The shear modulus, effective hole mass and formation energy of 9 crystals that contain zinc were calculated with PBEsol, using VASP, and are collected in the table.

```
crystal              shear modulus (GPa)  hole mass (mₑ)  formation energy (eV/atom)
BaSrZnTeO6 (F-43m)                 66.59           1.087                       -2.09
ZnSiN2 (R3m)                       93.57           0.560                       -0.62
ZnBeS2 (P3m1)                      44.36           0.547                       -0.90
MgZn4CdO6 (P3)                     35.69           0.484                       -1.61
MgZn5Te6 (P3m1)                    21.02           0.237                       -0.46
Zn2TeSe (Pmc2_1)                   25.40           0.228                       -0.51
Zn4TeSe3 (P-43m)                   27.51           0.196                       -0.58
MgZn2Al3Sb3Te3 (Cm)                23.37           0.196                       -0.30
Zn3Hg2SeS4 (Imm2)                  23.79           0.176                       -0.52
```

The shear modulus of ZnSiN2, 93.57 GPa, is the highest shear modulus in the set. At the other end lies MgZn5Te6, with 21.02 GPa. Crystals with a higher shear modulus tend to have a lower formation energy. Comparing ZnSiN2 with MgZn4CdO6 gives a counterexample. The shear modulus of ZnSiN2 (93.57 GPa) exceeds that of MgZn4CdO6 (35.69 GPa), while the formation energy of ZnSiN2 (-0.62 eV/atom) is higher than that of MgZn4CdO6 (-1.61 eV/atom). For the 3 crystals that contain selenium, the shear modulus averages 25.57 GPa. The other crystals average 47.43 GPa.